**Crystals that contain zirconium: density and minimum optical phonon frequency**

Given below are density and minimum optical phonon frequency of 16 crystals that contain zirconium, as calculated with PBEsol using the unnamed plane-wave code.

| crystal | density (g/cm³) | min. optical phonon at Γ (cm⁻¹) |
|---|---|---|
| Sr3Zr2TiO9 (Cmmm) | 5.28 | -178.8 |
| ZrHf3O8 (P-43m) | 9.61 | -118.2 |
| ZrTiS4 (P2/c) | 3.54 | -69.8 |
| ZrTa (Cmmm) | 11.63 | 26.9 |
| ZrHf2TiO8 (Immm) | 7.20 | 53.0 |
| Zr2SnO6 (C2) | 3.09 | 58.8 |
| K2ZrSb2S6 (P-3) | 3.45 | 63.8 |
| ZrHf3 (Pmm2) | 11.92 | 65.6 |
| ZrTa3C4 (Pmmm) | 12.51 | 92.5 |
| ZrCuN2 (P3m1) | 6.50 | 96.8 |
| SrZrNi4P4 (C2/m) | 6.54 | 105.0 |
| Zr3HfN4 (C2/m) | 9.02 | 107.4 |
| ZrTiWSi6 (P2) | 6.31 | 115.2 |
| ZrHf3N4 (C2/m) | 12.32 | 122.3 |
| Zr3HfN4 (Pm-3m) | 9.02 | 166.6 |
| Sc3ZrN4 (Pm-3m) | 5.20 | 237.6 |

In this table, the minimum optical phonon frequency does not follow the density in any clear way.

Any frequency given as negative is imaginary. The presence of such a mode indicates that the structure is unstable in this form.